I calculated the band gaps of 15 crystals of space group Pm with PBE, using SIESTA, and put the results in the table below. The crystal structures come from a prior PBEsol relaxation. The mean atomic mass in the table is taken from the formula and is not a calculation result. I would expect the measured band gaps to be larger, since PBE usually underestimates them. I should add that a calculation like this does not show whether all of these crystals can be made, and some exist only on paper.

```
crystal       band gap (eV)  mean atomic mass (u)
Al5GaSb5As             0.53                 74.03
Sc6Al3InN10            0.72                 30.28
MgZnCdCuO4             0.00                 41.20
Pt8Si5Ge3              0.00                119.93
AlAuIr3B7              0.00                 73.02
AlGa7Sb2P6             0.15                 59.03
ZrSi5Ge3C3             0.00                 40.46
Zr2SiGeO8              2.23                 34.26
Na2H2SO                3.04                 16.01
Ga2In2SbP3             0.00                 72.97
K2H2SO                 3.27                 21.38
Ga3AlN4                2.51                 36.52
Co2CuAg2Ir7            0.00                145.22
Li2H2SO                3.44                 10.66
LaYCd4Co4As4           0.00                 86.63
```

Crystals with a larger band gap mostly have a lower mean atomic mass, though not in every case. One case that doesn't fit is Al5GaSb5As compared with ZrSi5Ge3C3. The band gap of Al5GaSb5As is 0.53 eV and that of ZrSi5Ge3C3 is 0.00 eV, but the mean atomic mass of Al5GaSb5As (74.03 u) is higher than the 40.46 u of ZrSi5Ge3C3.